Values of electron affinity and ionisation energy for 7 films that contain molybdenum are given below. They were computed with GPAW using HSE06@PBE. The calculations use structures previously relaxed with r2SCAN.

```
crystal,crystal structure,film,electron affinity (eV),ionisation energy (eV)
KAlMo2O8(10-10),P-3m1,4.9 Å,5.5,7.482
HfMoN2O2(110),C2/m,7.5 Å,4.2,7.407
BaMoS4(001),I4_1/a,8.1 Å,4.0,6.370
HfMoO5(010),Cm,5.7 Å,3.9,8.036
NaMoO3F(010),P2_1/m,3.7 Å,3.5,9.187
CaMoO4(001),I4_1/a,8.5 Å,3.3,8.583
Cs2TlMoF6(110),Fm-3m,13.5 Å,1.8,4.231
```

Ionisation energy ranges from 4.231 eV for Cs2TlMoF6(110) to 9.187 eV for NaMoO3F(010). Across the listed crystals, ionisation energy and electron affinity vary without a clear connection.